**Calculated density, lattice parameter b and mean nearest-neighbour distance of crystals of space group Pm that contain nitrogen**

We calculated the density, lattice parameter b and mean nearest-neighbour distance of 10 crystals of space group Pm that contain nitrogen with LDA as implemented in CP2K 2026.2, and the table that follows reports the values obtained.

| crystal | density (g/cm³) | b (Å) | mean nearest-neighbour distance (Å) |
|---|---|---|---|
| B2AsN | 4.664 | 2.83 | 1.6688 |
| Ga3BSb2N2 | 6.240 | 2.83 | 2.0131 |
| Al3BSb2N2 | 4.726 | 2.84 | 1.9717 |
| ScAlB2N4 | 3.738 | 2.84 | 1.6419 |
| In3BSb2N2 | 6.449 | 2.90 | 2.1698 |
| Si2GeSn2CN8 | 5.093 | 3.02 | 1.6987 |
| ZrSi2GeSn2N8 | 5.126 | 3.14 | 1.8209 |
| YAlGa3In3N8 | 6.103 | 3.35 | 1.9856 |
| ScIn3N4 | 6.208 | 3.51 | 2.1093 |
| Ga2In2As3N | 5.905 | 3.84 | 2.2779 |

The density of In3BSb2N2, 6.449 g/cm³, is the highest in the set, whereas that of ScAlB2N4, 3.738 g/cm³, is the lowest. The density and the mean nearest-neighbour distance broadly rise together: crystals whose density is higher usually also have a larger mean nearest-neighbour distance. An exception to the trend appears when Ga3BSb2N2 is compared with Ga2In2As3N. The density of Ga3BSb2N2, 6.240 g/cm³, is higher than that of Ga2In2As3N, 5.905 g/cm³, and still its mean nearest-neighbour distance is smaller, 2.0131 Å against 2.2779 Å. Averaged over the 4 crystals that contain indium, the density comes to 6.166 g/cm³, compared with 4.931 g/cm³ for the others. The series Al3BSb2N2 4.726 g/cm³, Ga3BSb2N2 6.240 g/cm³, In3BSb2N2 6.449 g/cm³ differs only in one element, which moves down a group of the periodic table, and the density grows with every step.